I ran PBEsol calculations in Quantum ESPRESSO 7.5 for 12 crystals that contain scandium, and the table gives their formation energy and band gap. Mean atomic masses are taken from the formulas and are not calculated results. As a rule, PBEsol gives band gaps smaller than those found by measurement. The calculations here do not establish that each crystal can be made. A few of them exist only on paper.

\begin{tabular}{lrrrr}
\hline
crystal & structure & mean atomic mass (u) & formation energy (eV/atom) & band gap (eV) \\
\hline
Sc2O3 & R-3 & 28 & -3.5758 & 4.133 \\
ScAlO3 & C2/m & 24 & -3.3383 & 4.200 \\
ScZr2AgO6 & I-42m & 43 & -2.7961 & 1.820 \\
Sc4Cu3AgO8 & R-3m & 38 & -2.3935 & 2.074 \\
YScN2 & Fd-3m & 40 & -1.9409 & 0.000 \\
YSc4BN6 & P4mm & 30 & -1.3903 & 0.000 \\
Sc2InN3 & Amm2 & 41 & -1.2507 & 1.082 \\
ScAlInN3 & Cm & 38 & -0.9710 & 1.640 \\
Sc3Ta3Ga2N2 & Amm2 & 85 & -0.9617 & 0.000 \\
ScVSiGe & Pmc2\_1 & 49 & -0.5213 & 0.000 \\
Sc2ZnAl & P4/mmm & 46 & -0.4410 & 0.000 \\
ScVGe4 & F222 & 64 & -0.3699 & 0.000 \\
\hline
\end{tabular}

Crystals with a larger band gap mostly have a lower formation energy. The tendency does not hold for ScAlInN3 and YScN2. With 1.640 eV against 0.000 eV, ScAlInN3 has the larger band gap, but its formation energy, -0.9710 eV/atom, is higher than that of YScN2, -1.9409 eV/atom. Crystals that contain oxygen (4 of them) average -3.0259 eV/atom in formation energy, while the others average -0.9808 eV/atom.